# A table of minimum direct gap, lattice parameter a, electronic permittivity and minimum optical phonon frequency for crystals of space group P6_3mc

The table lists minimum direct gap, lattice parameter a, electronic permittivity and minimum optical phonon frequency for 7 crystals of space group P6_3mc. All values were obtained from r2SCAN+D3(BJ)-ATM calculations in the unnamed code.

```
crystal  minimum direct gap (eV)   a (Å)  electronic relative permittivity  min. optical phonon at Γ (cm⁻¹)
CaInAsO                      1.3  4.0345                             7.018                               51
CaGaAsO                      2.3  3.8845                             6.884                               60
CaAlAsO                      3.0  3.8834                             5.793                               80
GaSe                         1.5  3.7586                             6.731                               12
GaS                          2.3  3.5821                             5.822                               15
AlS                          2.8  3.5611                             5.319                               16
WTeSe                        1.4  3.4190                            13.155                               21
```

We find the smallest minimum direct gap for CaInAsO, 1.3 eV, and the largest for CaAlAsO, 3.0 eV. In general, minimum direct gap falls as electronic permittivity rises in this set. An exception is CaGaAsO, whose electronic permittivity of 6.884 exceeds that of GaSe (6.731), yet whose minimum direct gap (2.3 eV) is larger than that of GaSe (1.5 eV). For CaAlAsO and GaS, the electronic permittivities almost coincide at 5.793 and 5.822, while the minimum direct gaps are 3.0 eV and 2.3 eV.